## Computed band gaps for a set of crystals that contain mercury

This table gives band gaps for 13 crystals that contain mercury. The values are not measured. They were calculated with PBE, using GPAW 26.7.0. Only the mean atomic mass does not come from the calculations. It is computed from the formula.

| crystal | mean atomic mass (u) | band gap (eV) |
|---|---|---|
| Mg2Hg4SeS5 (P3m1) | 90.9 | 0.217 |
| ZnHgPt2F12 (P-1) | 55.3 | 1.776 |
| Cs2CdHgF6 (Fm-3m) | 69.3 | 1.857 |
| MgZnCdHgTe4 (I-4) | 114.1 | 0.717 |
| ZnBeCdHgS4 (Cm) | 64.5 | 0.841 |
| ZnHgTeS (Pmm2) | 106.4 | 0.000 |
| CdHg4Te4S (Imm2) | 145.7 | 0.000 |
| Hg2AsCl (P3m1) | 127.9 | 0.000 |
| ZnHgSe2 (R3m) | 106.0 | 0.000 |
| Hg2TeSe (P3m1) | 151.9 | 0.000 |
| CdHgSb2S4Cl2 (Pmn2_1) | 75.6 | 1.453 |
| MgCdHg2Se4 (Pmm2) | 106.7 | 0.199 |
| NiAg2Hg (C2/m) | 118.8 | 0.000 |

In general, the band gap is smaller where the mean atomic mass is higher, although there are exceptions. Compare MgZnCdHgTe4 and ZnHgSe2. MgZnCdHgTe4 has the higher mean atomic mass, 114.1 u against 106.0 u. Its band gap, however, is larger: 0.717 eV against 0.000 eV. For the 4 crystals that contain selenium, the mean band gap is 0.104 eV, compared with 0.738 eV for the others.

Whether each of these crystals can be made is not something this kind of calculation can tell. Some of them exist only on paper.